# Computed volume per atom, elastic constant C13, density and elastic constant C44 for a set of crystals that contain indium

The table below lists the volume per atom, elastic constant C13, density and elastic constant C44 of 10 crystals that contain indium, all calculated with PBEsol in the unnamed plane-wave code.

| crystal | structure | volume per atom (Å³) | C13 (GPa) | density (g/cm³) | C44 (GPa) |
|---|---|---|---|---|---|
| Al3InN4 | I4/mmm | 9.53 | 159.54 | 5.487 | 221.2 |
| MnGaInTe4 | I-4 | 31.49 | 21.57 | 5.650 | 19.7 |
| ScInO3 | R-3c | 12.21 | 92.24 | 5.653 | 63.8 |
| Y3Sc2InAs6 | P3m1 | 22.26 | 59.42 | 5.725 | 45.0 |
| GaIn3As2N2 | P-4m2 | 19.87 | 73.03 | 6.184 | 34.9 |
| Y2ScInN4 | R3m | 13.06 | 95.24 | 6.257 | 95.4 |
| In6Rh | P4/mmm | 23.37 | 55.71 | 8.036 | 2.5 |
| In3Cu2 | P-3m1 | 18.94 | 58.48 | 8.268 | 9.4 |
| InCuAg2 | P-6m2 | 16.95 | 72.24 | 9.650 | 30.2 |
| InCu2Au | P3m1 | 15.71 | 99.17 | 11.598 | 34.5 |

If you sort the table by volume per atom, you will find that a larger volume per atom generally means a lower elastic constant C13. InCu2Au and ScInO3 are an example that does not fit. Although the volume per atom of InCu2Au is larger (15.71 Å³, versus 12.21 Å³ for ScInO3), its elastic constant C13 is higher (99.17 GPa, versus 92.24 GPa).

Of all the crystals in the table, Al3InN4 has the highest elastic constant C13, at 159.54 GPa, and MnGaInTe4 the lowest elastic constant C13, at 21.57 GPa. Taking the mean elastic constant C13 of the 3 crystals that contain nitrogen gives 109.27 GPa, and the same mean for all the others gives 65.55 GPa.